### Computed Poisson's ratios for crystals that contain zinc

We ran PBE calculations in VASP for 17 crystals that contain zinc. The table shows the resulting Poisson's ratios. Mean atomic masses come from the formulas, not from the calculations.

```
crystal,structure,Poisson's ratio,mean atomic mass (u)
HfZnP2,R3m,0.387,76
MgZnCdO3,Imm2,0.367,42
ZnPd,P4/mmm,0.340,86
MgZnO2,Cm,0.339,30
Sc2ZnN2F2,F-43m,0.331,32
ZnCdSe2,P3m1,0.330,84
Zn2SO,P-4m2,0.329,45
ZnHg2Te2S,Cm,0.326,126
MgZn2CdTe2Se2,Cmm2,0.319,85
ZnCd2Te3,Cm,0.318,112
ZnIn2O4,spinel,0.312,51
Ba2ZnHgO4,P4/mmm,0.310,76
Zn2SeS,P3m1,0.297,60
MnZn3,Cu3Au type,0.281,63
LuMgZn2,Heusler,0.251,83
Ca3ZnO4,Pm-3m,0.233,31
Li4Zn4As3P,P-43m,0.197,45
```

Of all crystals here, HfZnP2 has the highest Poisson's ratio (0.387) and Li4Zn4As3P the lowest Poisson's ratio (0.197). Knowing the mean atomic mass of a crystal here does not tell much about its Poisson's ratio. ZnCdSe2 and LuMgZn2 match closely in mean atomic mass, at 84 u and 83 u. In Poisson's ratio they differ clearly, at 0.330 and 0.251.